Calculated minimum direct gap and ionisation energy of films that contain silicon

The table below lists the minimum direct gap and ionisation energy of 10 films that contain silicon, as calculated with r2SCAN in the unnamed plane-wave code.

<table>
<tr><th>crystal</th><th>crystal structure</th><th>film</th><th>minimum direct gap (eV)</th><th>ionisation energy (eV)</th></tr>
<tr><td>SiSn(10-10)</td><td>wurtzite</td><td>3.7 Å, H-capped</td><td>1.7</td><td>5.0</td></tr>
<tr><td>SiGe(001)</td><td>C2/c</td><td>9.6 Å, H-capped</td><td>0.7</td><td>4.5</td></tr>
<tr><td>Si3Ge2(001)</td><td>C2/m</td><td>16.1 Å, H-capped</td><td>1.2</td><td>4.8</td></tr>
<tr><td>Si2Ge3Sn(11-20)</td><td>P3m1</td><td>6.0 Å, H-capped</td><td>1.7</td><td>4.8</td></tr>
<tr><td>Si2GeSnC2(100)</td><td>I-4m2</td><td>3.5 Å</td><td>0.5</td><td>4.1</td></tr>
<tr><td>SiGeO4(100)</td><td>Cmmm</td><td>12.3 Å</td><td>3.7</td><td>8.4</td></tr>
<tr><td>SiC(10-10)</td><td>P6_3mc</td><td>5.3 Å, H-capped</td><td>3.6</td><td>5.3</td></tr>
<tr><td>Si3Sn(11-20)</td><td>P3m1</td><td>4.0 Å, H-capped</td><td>3.3</td><td>5.7</td></tr>
<tr><td>Si2Sn(100)</td><td>Imma</td><td>6.1 Å, H-capped</td><td>1.1</td><td>4.7</td></tr>
<tr><td>Si2GeSn(11-20)</td><td>R3m</td><td>6.1 Å, H-capped</td><td>1.6</td><td>4.9</td></tr>
</table>

Looking down the column for minimum direct gap, we find the largest value for SiGeO4(100) (3.7 eV) and the smallest for Si2GeSnC2(100) (0.5 eV). Crystals with a larger minimum direct gap mostly have a higher ionisation energy as well. Not every pair fits, however. For Si2Ge3Sn(11-20) and Si2GeSn(11-20) the minimum direct gap is 1.7 eV and 1.6 eV, and the ionisation energy is 4.8 eV and 4.9 eV, so the larger minimum direct gap here goes with the lower ionisation energy.